For 14 crystals that contain arsenic we calculated the Young's modulus, formation energy and transverse speed of sound with PBE+D4, using CP2K, and collected the results in the table below.

| crystal | structure | Young's modulus (GPa) | formation energy (eV/atom) | transverse speed of sound (km/s) |
|---|---|---|---|---|
| Al3AsP2 | Imm2 | 116.9 | −0.55 | 4.022 |
| Al3AsP2 | I-4m2 | 116.7 | −0.55 | 4.019 |
| Al2AsP | R3m | 113.6 | −0.51 | 3.820 |
| Al3SbAsP | Cm | 98.7 | −0.34 | 3.299 |
| Al3SbAs2 | I-4m2 | 92.5 | −0.28 | 3.052 |
| Al3BSb2As2 | Amm2 | 100.8 | 0.02 | 3.040 |
| Al2SbAs | P3m1 | 85.3 | −0.22 | 2.898 |
| AlBBiAs | P3m1 | 118.7 | 0.23 | 2.816 |
| Al3InSb2As2 | Amm2 | 78.8 | −0.19 | 2.629 |
| In3AsP2 | Imm2 | 75.4 | −0.19 | 2.417 |
| In3AsP2 | I-4m2 | 75.4 | −0.19 | 2.417 |
| In4SbAsP2 | P-4m2 | 65.3 | −0.13 | 2.200 |
| In3SbAsP | Cm | 63.9 | −0.13 | 2.150 |
| InAs | Immm | 74.0 | −0.07 | 2.023 |

- As a rule, the transverse speed of sound is higher where the Young's modulus is higher. This is a tendency, not a strict law.
- AlBBiAs and Al3SbAsP are an example where the tendency fails: the Young's modulus of AlBBiAs is higher (118.7 GPa against 98.7 GPa), and still its transverse speed of sound, 2.816 km/s, is lower than the 3.299 km/s found for Al3SbAsP.
- Al3AsP2 (Imm2) has the highest transverse speed of sound in the table, at 4.022 km/s. The lowest transverse speed of sound belongs to InAs, at 2.023 km/s.
- Compare Al3AsP2 (Imm2) and AlBBiAs. Their Young's moduli, 116.9 GPa and 118.7 GPa, are close, while their transverse speeds of sound are not: 4.022 km/s for Al3AsP2 (Imm2), 2.816 km/s for AlBBiAs.
- The mean transverse speed of sound is 2.306 km/s among the 6 crystals that contain indium and 3.371 km/s among the others.